### Crystals of two elements compared by band gaps

We calculate the band gaps of 17 crystals of two elements. We use HSE06 and run the calculations in VASP. The table below shows the results. All structures are first relaxed with r2SCAN+D3(BJ). Only then do we compute the values. The column of mean atomic mass needs no calculation. The formula determines it.

| crystal | structure | band gap (eV) | mean atomic mass (u) |
|---|---|---|---|
| CrO3 | Ama2 | 3.15 | 25.00 |
| GeC | P6_3/mmc | 1.67 | 42.32 |
| ZrS3 | P2_1/m | 1.99 | 46.85 |
| OsO4 | C2/c | 4.40 | 50.85 |
| AsP | R3m | 0.00 | 52.95 |
| WO3 | Cmcm | 1.76 | 57.96 |
| TiSe2 | CdI2 type | 0.00 | 68.60 |
| BaO | P4/nmm | 4.92 | 76.66 |
| As2Se3 | C2/m | 1.03 | 77.35 |
| ZrSe3 | P2_1/m | 1.06 | 82.03 |
| CuI | zinc blende | 2.69 | 95.22 |
| Sb8Se9 | R-3m | 0.00 | 99.11 |
| Bi2S3 | Pnma | 2.02 | 102.83 |
| TeSe | C2 | 0.92 | 103.29 |
| WSe3 | P-42_1m | 0.96 | 105.19 |
| HgO | P3_121 | 2.24 | 108.29 |
| HgO | Pnma | 2.25 | 108.29 |

In this table the band gap and the mean atomic mass show no clear relation. A similar band gap does not mean a similar mean atomic mass. ZrS3 has 1.99 eV and Bi2S3 has 2.02 eV, but the mean atomic mass is 46.85 u for ZrS3 and 102.83 u for Bi2S3. Group the crystals. Those that contain oxygen (6 of them) average 3.12 eV in band gap. The remaining ones average 1.12 eV.